This page collects calculated values of longitudinal speed of sound and elastic constant C12 for 13 crystals of four elements. All calculations were carried out in UPET with PET-OMAD-S.

| crystal | longitudinal speed of sound (km/s) | C12 (GPa) |
|---|---|---|
| GaInB2N4 (P3m1) | 7.45 | 200 |
| HfTaV2N4 (P3m1) | 6.71 | 179 |
| TaNb2CN2 (P-6m2) | 7.09 | 163 |
| TiNbSiC (R3m) | 6.71 | 112 |
| Ti3V3GaGe (R3) | 5.65 | 101 |
| ZrTiTaAl5 (P4/mmm) | 5.89 | 97 |
| CaMgGe2O6 (R-3) | 6.93 | 84 |
| Si3Ge3SnC (P3m1) | 5.79 | 54 |
| MgIn4CdSe8 (F-43m) | 3.56 | 51 |
| In3BAs2P2 (R3m) | 4.54 | 48 |
| Mg6Te2SeS3 (P31m) | 4.47 | 38 |
| SrLi2GeS4 (I-42m) | 4.81 | 28 |
| LiCSN (R3m) | 4.42 | 10 |

In general, the elastic constant C12 rises with the longitudinal speed of sound, though not in every case. SrLi2GeS4 and MgIn4CdSe8 run counter to this tendency. SrLi2GeS4 has the higher longitudinal speed of sound of the two, 4.81 km/s against 3.56 km/s, but a lower elastic constant C12, 28 GPa against 51 GPa. Another exception concerns CaMgGe2O6 and Ti3V3GaGe. Although the longitudinal speed of sound of CaMgGe2O6 (6.93 km/s) is higher than that of Ti3V3GaGe (5.65 km/s), the elastic constant C12 of CaMgGe2O6 (84 GPa) is lower than that of Ti3V3GaGe (101 GPa). Of all entries, GaInB2N4 shows the highest elastic constant C12 (200 GPa). At the other end stands LiCSN, with 10 GPa. Splitting the table by whether the crystals contain sulfur gives mean elastic constants C12 of 25 GPa for those 3 and 109 GPa for the rest.

Calculations of this type leave open whether all of these crystals can be made, and a number of them exist only on paper.